Summary of volume per atom, Fermi velocity and density for crystals of space group P-3m1

For 6 crystals of space group P-3m1, the volume per atom, Fermi velocity and density were calculated in CP2K with PBE, and the table collects the results. The mean atomic mass was derived from the formula rather than computed.

| crystal | volume per atom (Å³) | mean Fermi velocity (×10⁵ m/s) | mean atomic mass (u) | density (g/cm³) |
|---|---|---|---|---|
| Ti2Ni | 15.110 | 2.966 | 51 | 5.7 |
| HfTiN2 | 11.099 | 3.975 | 64 | 9.5 |
| NiAuSb2 | 21.251 | 6.480 | 125 | 9.8 |
| NiCuSb2 | 19.174 | 6.772 | 91 | 7.9 |
| NiAgSb2 | 21.458 | 6.899 | 103 | 7.9 |
| CuAgSn2 | 22.141 | 10.312 | 102 | 7.7 |

For Fermi velocity, the extremes were CuAgSn2 at 10.312 ×10⁵ m/s and Ti2Ni at 2.966 ×10⁵ m/s. On the whole, the volume per atom rose with the Fermi velocity, though not in every case. HfTiN2 and Ti2Ni went against this. HfTiN2 had the higher Fermi velocity, 3.975 ×10⁵ m/s against 2.966 ×10⁵ m/s, but its volume per atom, 11.099 Å³, was smaller than the 15.110 Å³ of Ti2Ni. For NiCuSb2 6.772 ×10⁵ m/s, NiAgSb2 6.899 ×10⁵ m/s, NiAuSb2 6.480 ×10⁵ m/s, the Fermi velocity did not follow the step down the group in a consistent way.